For 11 crystals of two elements, we report the elastic constant C12 and elastic constant C44 as obtained from calculations with MACE-MPA-0, run in MACE 0.3.16.

```
crystal               C12 (GPa)  C44 (GPa)
Mg2Si (antifluorite)      25.11      30.13
GdPt3 (Cu3Au type)       144.20      81.61
AgPt3 (Cu3Au type)       161.50      79.58
MgB2 (P6/mmm)             90.70      69.98
InSn3 (I-42d)             35.98       4.35
TiZn3 (Cu3Au type)        92.54      88.12
BAs (wurtzite)           114.09      69.34
MgTi (CsCl type)          68.03      66.21
FeSi3 (Fm-3m)            168.42      68.45
Co2Rh (CdI2 type)        149.35     105.30
AlAs (NiAs type)          57.58      36.91
```

The elastic constant C44 ranges from 4.35 GPa for InSn3 up to 105.30 GPa for Co2Rh. Looking at the elastic constant C12 and the elastic constant C44 side by side, the two tend to increase together: a higher elastic constant C12 mostly comes with a higher elastic constant C44. An example that runs the other way is FeSi3, whose elastic constant C12 of 168.42 GPa is higher than the 92.54 GPa of TiZn3, while its elastic constant C44, 68.45 GPa, is lower than the 88.12 GPa found for TiZn3.